The table summarizes r2SCAN+D3(BJ) results from VASP for the band gap and basal-plane phonon-limited electron mobility at 300 K of 13 crystals of two elements. The mobility also draws on other calculations: HSE06 bands from VASP, and GGA electron–phonon couplings from Quantum ESPRESSO.

| crystal | structure | band gap (eV) | basal-plane phonon-limited electron mobility at 300 K (cm²/(V s)) |
|---|---|---|---|
| HfS2 | CdI2 type | 1.4 | 36.82 |
| HfSe2 | CdI2 type | 0.8 | 46.46 |
| GaS | R-3m | 2.0 | 67.31 |
| GaS | R3m | 1.9 | 96.65 |
| SnS2 | P6_3mc | 1.6 | 97.68 |
| MgTe | R-3m | 2.5 | 122.00 |
| BeS | P-3m1 | 4.0 | 158.90 |
| Sb2S3 | P-3m1 | 0.6 | 184.15 |
| BeTe | R-3m | 2.2 | 196.93 |
| BeSe | P-3m1 | 3.4 | 197.12 |
| WS2 | P6_3/mmc | 1.1 | 212.81 |
| ZnTe | R-3m | 1.2 | 506.37 |
| BSe | R-3m | 2.1 | 510.17 |

Knowing the basal-plane phonon-limited electron mobility at 300 K of a crystal here tells us little about its band gap.